Each row of the table is one of 18 crystals of three elements. The columns give bulk modulus, elastic constant C44 and Young's modulus, calculated with PBEsol and the unnamed program.

\begin{tabular}{lrrrr}
\hline
crystal & structure & bulk modulus (GPa) & C44 (GPa) & Young's modulus (GPa) \\
\hline
AgAu3O2 & R-3m & 75 & 6 & 29.74 \\
TiSiO4 & P-3m1 & 115 & 21 & 81.43 \\
Ga3In2Sb5 & I-4m2 & 47 & 32 & 64.27 \\
Hf2AgSb3 & P-4m2 & 104 & 36 & 116.67 \\
Sr2NF & Fd-3m & 62 & 40 & 94.58 \\
Sr3SnO & Pm-3m & 49 & 41 & 92.98 \\
Ga2AsN & P3m1 & 97 & 43 & 113.94 \\
ScAgS2 & P-42\_1m & 80 & 43 & 97.19 \\
Lu3AlO6 & R-3 & 172 & 72 & 200.17 \\
SiPbC2 & P3m1 & 145 & 73 & 229.77 \\
MnNi2Sn & Heusler & 163 & 92 & 110.91 \\
HfNiGe & half-Heusler & 158 & 93 & 226.46 \\
NbAl5Ir2 & I4/mmm & 166 & 103 & 258.41 \\
AlGaNi2 & Heusler & 176 & 116 & 165.09 \\
Ta2AlCu & P4/mmm & 179 & 121 & 188.16 \\
Zr3HfN4 & P4/mmm & 273 & 127 & 412.52 \\
LiCo2Si & Heusler & 191 & 142 & 312.55 \\
TaV3C4 & Pm-3m & 326 & 193 & 557.28 \\
\hline
\end{tabular}

There is a general trend between the bulk modulus and the elastic constant C44. It is not strict, but a higher bulk modulus mostly means a higher elastic constant C44. An exception to the trend: TiSiO4 has a higher bulk modulus than Sr3SnO (115 GPa against 49 GPa), but a lower elastic constant C44 (21 GPa against 41 GPa). We find the same kind of exception for Lu3AlO6 and HfNiGe. Here Lu3AlO6 has the higher bulk modulus, 172 GPa compared with 158 GPa. Its elastic constant C44 should then follow the tendency. Instead, the elastic constant C44 of Lu3AlO6 is lower, at 72 GPa compared with 93 GPa for HfNiGe. Consider only the 3 crystals that contain silver. Their mean bulk modulus comes to 86 GPa. The remaining crystals give a mean of 155 GPa.